**Birefringence, refractive index, band gap and static permittivity across crystals of space group P6_3/mmc**

The table below holds calculated values of birefringence, refractive index, band gap and static permittivity for 16 crystals of space group P6_3/mmc. All of them come from r2SCAN runs in the unnamed plane-wave code.

```
crystal    birefringence, extraordinary less ordinary index  long-wavelength refractive index  band gap (eV)  static relative permittivity
AlAgO2                                              -0.0992                              2.30            1.9                         10.04
AlAgS2                                               0.2482                              2.52            2.1                          9.40
LiTaO2                                              -1.1556                              2.71            2.1                         14.05
Zn2AlInO5                                           -0.0283                              1.95            2.1                          9.46
AlCuO2                                              -0.3586                              2.29            2.3                          9.05
ScAgO2                                              -0.0911                              2.32            2.6                         12.19
LaCuO2                                              -0.1341                              2.14            2.7                         12.18
LiO                                                  0.3033                              1.70            2.8                          8.62
CaSe                                                 0.1603                              2.01            2.9                          7.51
SrO                                                  0.0059                              1.78            3.0                          9.35
YAuO2                                               -0.1054                              2.26            3.1                         11.12
LiLaO2                                              -0.2556                              1.82            3.6                         14.28
LiYO2                                               -0.2177                              1.79            3.9                         17.06
AlN                                                  0.0938                              2.07            4.0                         20.17
YAlO3                                               -0.0477                              1.88            4.4                         14.74
CaClF                                               -0.0159                              1.67            6.2                         17.78
```

The refractive index ranges from 1.67 for CaClF to 2.71 for LiTaO2. A larger band gap tends to go with a lower refractive index.

AlN and LiO go against this tendency: AlN has the larger band gap (4.0 eV against 2.8 eV), yet its refractive index is higher (2.07 against 1.70). We split the table: the 3 crystals that contain silver average 2.38 in refractive index, the others 2.01.